For 13 crystals with the rock-salt structure, the density, maximum zone-centre phonon frequency without LO shift and lattice parameter a given in the table were obtained from SevenNet-0 calculations performed with SevenNet. The column of mean atomic masses is derived from the formulas and is not a result of the calculations.

```
crystal,density (g/cm³),"max. phonon at Γ, no LO shift (cm⁻¹)",mean atomic mass (u),a (Å)
ScN,4.3,217,29,4.5124
VN,6.1,272,32,4.1261
CrN,6.1,244,33,4.1571
NiO,6.6,241,37,4.2225
ZnO,6.6,217,41,4.3349
NaBr,3.1,119,51,6.0327
YN,5.7,239,51,4.9203
NbC,7.6,383,52,4.5046
MoN,8.8,302,55,4.3554
InN,8.2,267,64,4.7110
LaP,5.1,171,85,6.0473
TaN,15.0,407,97,4.4219
InSb,6.8,49,118,6.1343
```

- Of all entries, TaN shows the highest maximum zone-centre phonon frequency without LO shift, 407 cm⁻¹, and InSb the lowest, 49 cm⁻¹.
- The density and the maximum zone-centre phonon frequency without LO shift tend to increase together, so that crystals whose density is higher mostly show a higher maximum zone-centre phonon frequency without LO shift.
- Not all pairs follow the trend. For InSb, the density is higher than for YN (6.8 g/cm³ against 5.7 g/cm³), while the maximum zone-centre phonon frequency without LO shift of InSb (49 cm⁻¹) is lower than that of YN (239 cm⁻¹).